Computed volume per atom and density for crystals that contain silicon

I've put the volume per atom and density of 7 crystals that contain silicon into the table below. The figures come from PBE calculations run in the unnamed plane-wave code. The mean atomic mass follows from the formula alone and needs no calculation of this kind.

| crystal | structure | volume per atom (Å³) | mean atomic mass (u) | density (g/cm³) |
|---|---|---|---|---|
| SiCl3 | R-3 | 32.17 | 34 | 1.7 |
| SiBr7 | R-3m | 32.04 | 73 | 3.8 |
| Si4Sn15C | P1 | 30.35 | 95 | 5.2 |
| Rb2Si2B | I4/mmm | 26.98 | 48 | 2.9 |
| SiO2 | R32 | 16.37 | 20 | 2.0 |
| Fe4Si | F-43m | 14.11 | 50 | 5.9 |
| SiB2 | P4/mmm | 9.89 | 17 | 2.8 |

- Broadly, the higher the mean atomic mass, the higher the density, though the rule is not strict.
- SiCl3 has a higher mean atomic mass than SiB2 (34 u against 17 u), but its density, 1.7 g/cm³, is lower than that of SiB2, 2.8 g/cm³.
- Although the atoms of SiCl3 are heavier than those of SiB2, it is still less dense, because its volume per atom is larger: 32.17 Å³ compared with 9.89 Å³.
- The density ranges from 1.7 g/cm³ for SiCl3 up to 5.9 g/cm³ for Fe4Si.

As is usual with PBE, volumes come out a little larger than measured, which makes the densities slightly too low.